# Calculated maximum atomic spin moment, band gap and mean nearest-neighbour distance of crystals that contain oxygen

Listed below are the maximum atomic spin moment, band gap and mean nearest-neighbour distance of 11 crystals that contain oxygen, as calculated in Quantum ESPRESSO with PBEsol. The column for the mean atomic mass is derived from the formula of each crystal rather than from the calculations.

\begin{tabular}{lrrrr}
\hline
crystal & max. spin moment of an atom (μB) & mean atomic mass (u) & band gap (eV) & mean nearest-neighbour distance (Å) \\
\hline
Li2CrO2 (P-3m1) & 3.192 & 19.6 & 0.000 & 1.98 \\
LiCrO2 (R-3m) & 2.396 & 22.7 & 0.880 & 2.02 \\
MgCrO2 (R-3m) & 2.001 & 27.1 & 0.000 & 2.08 \\
Ca3FeCu2O6 (P4/mmm) & 2.564 & 33.3 & 0.000 & 2.04 \\
MnAsO3 (R3m) & 3.249 & 35.6 & 0.000 & 1.88 \\
ZnFeO2 (P-6m2) & 3.287 & 38.3 & 0.000 & 1.98 \\
Sr2ScRuO6 (Fm-3m) & 1.200 & 41.7 & 0.000 & 2.12 \\
SrRuO3 (Imma) & 0.957 & 47.3 & 0.000 & 2.07 \\
Cr2SeO (R-3m) & 3.121 & 49.7 & 0.000 & 2.32 \\
Ba2NiMoO6 (Fm-3m) & 1.564 & 52.5 & 0.659 & 2.12 \\
Sr2RhS2O2 (I4/mmm) & 0.518 & 53.5 & 0.000 & 2.33 \\
\hline
\end{tabular}

The largest mean nearest-neighbour distance in the table belongs to Sr2RhS2O2, at 2.33 Å, while the smallest is that of MnAsO3, at 1.88 Å. The mean nearest-neighbour distance and the maximum atomic spin moment tend to move in opposite directions: crystals with a larger mean nearest-neighbour distance mostly show a smaller maximum atomic spin moment.

Cr2SeO departs from this tendency: its mean nearest-neighbour distance is larger than that of SrRuO3 (2.32 Å against 2.07 Å), yet its maximum atomic spin moment is larger (3.121 μB against 0.957 μB). In mean nearest-neighbour distance, Cr2SeO and Sr2RhS2O2 are almost equal, at 2.32 Å and 2.33 Å. In maximum atomic spin moment, by contrast, they differ distinctly, at 3.121 μB and 0.518 μB.

With PBEsol, calculated band gaps tend to fall below the measured ones.